Using SevenNet 0.13.0 with SevenNet-0+D3(BJ), the mean nearest-neighbour distance and density were calculated for 7 crystals of space group Cmc2_1, and the results are gathered in the table. The mean atomic mass is included for reference. It follows from the formula and is not an outcome of the calculations.

```
crystal,mean nearest-neighbour distance (Å),mean atomic mass (u),density (g/cm³)
LaTaO4,2.030,64.0,7.7
Li2GeO3,1.815,22.4,3.5
AlHO2,1.453,15.0,3.1
Sc2ZrHfO7,2.025,42.9,5.5
Ba2InSbSe5,2.786,100.7,5.6
MgZrTiO5,1.956,30.4,4.0
YAl2N3,1.945,30.8,4.1
```

Among these crystals, Ba2InSbSe5 has the largest mean nearest-neighbour distance at 2.786 Å, while AlHO2 has the smallest at 1.453 Å. Broadly, crystals with a larger mean nearest-neighbour distance also tend to have a higher mean atomic mass. MgZrTiO5 does not fit this tendency: its mean nearest-neighbour distance is larger than that of YAl2N3 (1.956 Å against 1.945 Å), yet its mean atomic mass is lower (30.4 u against 30.8 u).